Calculated distance to the site's neighbours and change in volume per atom of point defects in crystals that contain germanium

The distance to the site's neighbours and change in volume per atom of 13 point defects in crystals that contain germanium were calculated with MACE-MPA-0. The program was MACE 0.3.16. The results are in the table.

\begin{tabular}{lrrrr}
\hline
crystal & crystal structure & defect & mean distance to neighbours (Å) & change in volume (\%) \\
\hline
CdGeAs2 & Aem2 & 25\% Sb & 2.71 & 2.9 \\
Si9Ge & Cm & In-doped, cell of 30 atoms & 2.55 & 2.4 \\
Si3GeO8 & C2/m & Ga-doped, cell of 36 atoms & 1.95 & 1.7 \\
Ni3IrSi2Ge2 & Pm & 12.5\% As & 2.49 & 1.0 \\
ZnAg2GeS4 & I-4 & Ga-doped, cell of 32 atoms & 2.29 & 0.4 \\
SiGe6 & Cm & Al-doped, cell of 28 atoms & 2.47 & 0.3 \\
Si5Ge7 & P3m1 & 14.3\% As & 2.49 & 0.3 \\
HfGe2SnO8 & I-4 & Ga-doped, cell of 48 atoms & 1.89 & 0.2 \\
Ge & P6\_3/mmc & 12.5\% Ga & 2.47 & 0.1 \\
Si3Ge5 & Cm & 8.33\% P & 2.42 & -0.6 \\
MnAlGe & P4/nmm & 12.5\% Si & 2.57 & -0.7 \\
SiGe4Sn & P2\_1 & As-doped, cell of 36 atoms & 2.56 & -1.3 \\
MgZnGe2O6 & R3 & Si-doped, cell of 40 atoms & 1.83 & -1.3 \\
\hline
\end{tabular}

Sort the crystals by change in volume per atom. The distance to the site's neighbours then rises and falls without a clear trend. 3 crystals in the table contain oxygen. Their mean distance to the site's neighbours is 1.89 Å. The other crystals have a mean distance to the site's neighbours of 2.50 Å.